Crystals of space group P2_1/m that contain nitrogen: effective electron mass and lattice parameter c

For 8 crystals of space group P2_1/m that contain nitrogen, the table gives the effective electron mass and lattice parameter c as PBEsol calculations in the unnamed code yield them.

| crystal | electron mass (mₑ) | c (Å) |
|---|---|---|
| Th2BrN2Cl | 0.6 | 8.12 |
| Si2GeN4 | 0.4 | 7.77 |
| Ge2SiN4 | 0.3 | 7.91 |
| SiGeSnN4 | 0.3 | 8.20 |
| YGa2N3 | 0.2 | 8.54 |
| SiSn2N4 | 0.2 | 8.44 |
| Ge2SnN4 | 0.2 | 8.34 |
| GeSn2N4 | 0.1 | 8.61 |

The table shows a tendency for the effective electron mass to decrease as the lattice parameter c increases. One exception involves Th2BrN2Cl and Si2GeN4. Although Th2BrN2Cl has the larger lattice parameter c, with 8.12 Å against 7.77 Å, its effective electron mass of 0.6 mₑ is larger than that of Si2GeN4, 0.4 mₑ. Averaged over the 4 crystals that contain silicon, the lattice parameter c comes to 8.08 Å, compared with 8.40 Å for the rest. GeSn2N4 has the largest lattice parameter c in the table, 8.61 Å, and Si2GeN4 the smallest, 7.77 Å.